This memo reports effective electron mass and band gap for 13 crystals of four elements. All values come from PBEsol calculations in VASP 6.6.1.

<table>
<tr><th>crystal</th><th>structure</th><th>electron mass (mₑ)</th><th>band gap (eV)</th></tr>
<tr><td>ZnCd3HgTe5</td><td>P1</td><td>0.036</td><td>0.39</td></tr>
<tr><td>Ca2Mg4Bi3As</td><td>P3m1</td><td>0.060</td><td>0.47</td></tr>
<tr><td>RbCaInP2</td><td>P-4m2</td><td>0.203</td><td>0.81</td></tr>
<tr><td>K10Au2As3P</td><td>P3m1</td><td>0.245</td><td>0.41</td></tr>
<tr><td>LaTaPb2O6</td><td>Fm-3m</td><td>0.278</td><td>1.56</td></tr>
<tr><td>Ag2AsPN4</td><td>I-4</td><td>0.289</td><td>1.12</td></tr>
<tr><td>HfZn2SiO6</td><td>R3</td><td>0.359</td><td>3.43</td></tr>
<tr><td>KNa3H4S4</td><td>P1</td><td>0.437</td><td>3.00</td></tr>
<tr><td>ScGa3Cu4O8</td><td>P-3m1</td><td>0.496</td><td>0.96</td></tr>
<tr><td>Hf2SiGeO8</td><td>P2/c</td><td>0.576</td><td>4.78</td></tr>
<tr><td>Hf2InTlO6</td><td>Amm2</td><td>0.718</td><td>2.61</td></tr>
<tr><td>Li4ZrTiO6</td><td>C2</td><td>0.988</td><td>2.95</td></tr>
<tr><td>ScAlAsP</td><td>Cc</td><td>2.072</td><td>1.20</td></tr>
</table>

In general, where the band gap is larger, the effective electron mass is larger too. One exception is HfZn2SiO6 compared with ScAlAsP. Its band gap is larger (3.43 eV against 1.20 eV), while its effective electron mass is smaller (0.359 mₑ against 2.072 mₑ). Band gaps calculated with PBEsol usually come out smaller than measured ones.